**Films with (100) faces: calculated surface energy and mean nearest-neighbour distance**

For 15 films with (100) faces, the surface energy and mean nearest-neighbour distance were calculated with MACE-MPA-0 using MACE 0.3.16, and the results are collected in the table.

```
crystal         crystal structure    film  surface energy (J/m²)  mean nearest-neighbour distance (Å)
AgAu2Pt3(100)                  C2   7.0 Å                  0.998                               2.7849
YAlSi(100)                   Cmcm   4.0 Å                  1.194                               2.7070
TiGeO4(100)                Pmn2_1   4.4 Å                  1.598                               1.7849
Ca3Au(100)                   Pnma   7.8 Å                  0.496                               3.1279
Ga2PN(100)                 Pmn2_1   5.2 Å                  0.584                               2.0148
Co4NiPt2(100)                C2/m   4.2 Å                  2.138                               2.4270
Al5Sb3As2(100)              I-4m2   6.3 Å                  0.515                               2.5362
TaMo2(100)                   Fmmm   6.3 Å                  3.336                               2.6402
Si3GeC2(100)                 Imm2   9.7 Å                  1.286                               1.9659
TaW(100)                     C2/m  16.0 Å                  3.338                               2.7505
HfCo2Si2(100)              I4/mmm   5.6 Å                  2.419                               2.3383
LiGaS2(100)                Pna2_1  13.1 Å                  0.481                               2.2881
HfW(100)                     Cmmm   8.3 Å                  2.105                               2.7747
MoAs2(100)                   C2/m  11.9 Å                  1.379                               2.5798
PtSi(100)                    Pnma  13.9 Å                  1.453                               2.4127
```

Of the crystals in the table, TaW(100) had the highest surface energy, at 3.338 J/m², and LiGaS2(100) the lowest surface energy, at 0.481 J/m². The surface energy did not follow the mean nearest-neighbour distance in any clear way across these crystals. Although their mean nearest-neighbour distance was almost equal, at 2.7505 Å for TaW(100) and 2.7747 Å for HfW(100), the surface energy differed clearly, with 3.338 J/m² for TaW(100) and 2.105 J/m² for HfW(100).